This table gives calculated density and mean nearest-neighbour distance for 20 crystals that contain tin. The calculations used LDA and were run in GPAW. The mean atomic mass comes straight from the formula, not from the calculations. Densities from LDA usually come out slightly high, because its volumes are slightly smaller than measured ones.

```json
[
  {"crystal": "Hf3Ag3Sn2 (P4mm)", "density (g/cm³)": 12.07, "mean atomic mass (u)": 137.1, "mean nearest-neighbour distance (Å)": 2.87},
  {"crystal": "GeSn2Se3 (P-3m1)", "density (g/cm³)": 6.33, "mean atomic mass (u)": 91.2, "mean nearest-neighbour distance (Å)": 2.86},
  {"crystal": "PbSnS2 (Pmm2)", "density (g/cm³)": 6.73, "mean atomic mass (u)": 97.5, "mean nearest-neighbour distance (Å)": 2.82},
  {"crystal": "ZrPdSn (half-Heusler)", "density (g/cm³)": 8.60, "mean atomic mass (u)": 105.5, "mean nearest-neighbour distance (Å)": 2.71},
  {"crystal": "K2Sn2Se5 (C2/c)", "density (g/cm³)": 4.69, "mean atomic mass (u)": 78.9, "mean nearest-neighbour distance (Å)": 2.69},
  {"crystal": "ZrSnSe4 (P-3m1)", "density (g/cm³)": 6.08, "mean atomic mass (u)": 87.6, "mean nearest-neighbour distance (Å)": 2.67},
  {"crystal": "CdSnPbCl6 (P312)", "density (g/cm³)": 4.53, "mean atomic mass (u)": 72.3, "mean nearest-neighbour distance (Å)": 2.64},
  {"crystal": "Si2SnPb (P3m1)", "density (g/cm³)": 5.81, "mean atomic mass (u)": 95.5, "mean nearest-neighbour distance (Å)": 2.60},
  {"crystal": "Ga3Au2Ir2Sn3 (Pm)", "density (g/cm³)": 11.79, "mean atomic mass (u)": 134.4, "mean nearest-neighbour distance (Å)": 2.54},
  {"crystal": "SiGe4Sn3 (P-43m)", "density (g/cm³)": 5.43, "mean atomic mass (u)": 84.3, "mean nearest-neighbour distance (Å)": 2.50},
  {"crystal": "Sc3SnB (Pm-3m)", "density (g/cm³)": 4.66, "mean atomic mass (u)": 52.9, "mean nearest-neighbour distance (Å)": 2.46},
  {"crystal": "Si2GeSn (P-4m2)", "density (g/cm³)": 4.37, "mean atomic mass (u)": 61.9, "mean nearest-neighbour distance (Å)": 2.45},
  {"crystal": "Si7Sn (P-43m)", "density (g/cm³)": 3.09, "mean atomic mass (u)": 39.4, "mean nearest-neighbour distance (Å)": 2.38},
  {"crystal": "SnPbCS (P3m1)", "density (g/cm³)": 6.83, "mean atomic mass (u)": 92.5, "mean nearest-neighbour distance (Å)": 2.38},
  {"crystal": "ZnAg2SnS4 (I-42m)", "density (g/cm³)": 5.11, "mean atomic mass (u)": 66.0, "mean nearest-neighbour distance (Å)": 2.36},
  {"crystal": "SnO2 (fluorite)", "density (g/cm³)": 7.89, "mean atomic mass (u)": 50.2, "mean nearest-neighbour distance (Å)": 2.18},
  {"crystal": "SnC (P6_3/mmc)", "density (g/cm³)": 5.55, "mean atomic mass (u)": 65.4, "mean nearest-neighbour distance (Å)": 2.04},
  {"crystal": "GeSnC2 (Cm)", "density (g/cm³)": 6.64, "mean atomic mass (u)": 53.8, "mean nearest-neighbour distance (Å)": 2.01},
  {"crystal": "TiSn3O8 (I-42m)", "density (g/cm³)": 6.95, "mean atomic mass (u)": 44.3, "mean nearest-neighbour distance (Å)": 1.95},
  {"crystal": "TiSnO3 (Amm2)", "density (g/cm³)": 5.94, "mean atomic mass (u)": 42.9, "mean nearest-neighbour distance (Å)": 1.91}
]
```

The mean nearest-neighbour distance is largest for Hf3Ag3Sn2 (2.87 Å) and smallest for TiSnO3 (1.91 Å). Ordering the crystals by rising mean atomic mass puts them roughly in order of rising mean nearest-neighbour distance too. Ga3Au2Ir2Sn3 and GeSn2Se3 run the other way. The mean atomic mass of Ga3Au2Ir2Sn3, at 134.4 u, is higher than the 91.2 u of GeSn2Se3, yet the mean nearest-neighbour distance of Ga3Au2Ir2Sn3 is smaller, at 2.54 Å against 2.86 Å.